Calculated elastic constant C13, elastic constant C44 and Young's modulus of crystals of space group R-3m

The table below contains 11 crystals of space group R-3m, together with their elastic constant C13, elastic constant C44 and Young's modulus as calculated in MACE 0.3.16 with MACE-MPA-0.

```
crystal     C13 (GPa)  C44 (GPa)  Young's modulus (GPa)
Mg6ZnS7         37.11       41.0                    109
FeCoSi4        113.24       42.1                    113
MnFeCo3Ni3     100.06       80.7                    237
In2TeS          23.59       19.7                     40
CsPd2O3         28.35       11.8                     50
TiMoN2         206.76      142.0                    301
Ta5Nb3C8       253.06      232.0                    513
MgPbS2          40.47       40.6                     81
Ti4AlN5        144.78      157.9                    370
Ni4Pd          121.54       79.6                    230
Y2SeC           56.24       72.0                    166
```

- Crystals with a higher elastic constant C13 tend to have a higher Young's modulus as well.
- An exception is found in FeCoSi4 and MnFeCo3Ni3: although the elastic constant C13 of FeCoSi4 is higher (113.24 GPa against 100.06 GPa), its Young's modulus is lower than that of MnFeCo3Ni3 (113 GPa against 237 GPa).
- The mean elastic constant C13 is 33.72 GPa for the 3 crystals that contain sulfur and 128.00 GPa for the others.
- Of all crystals listed, Ta5Nb3C8 has the highest elastic constant C13 (253.06 GPa), while In2TeS has the lowest (23.59 GPa).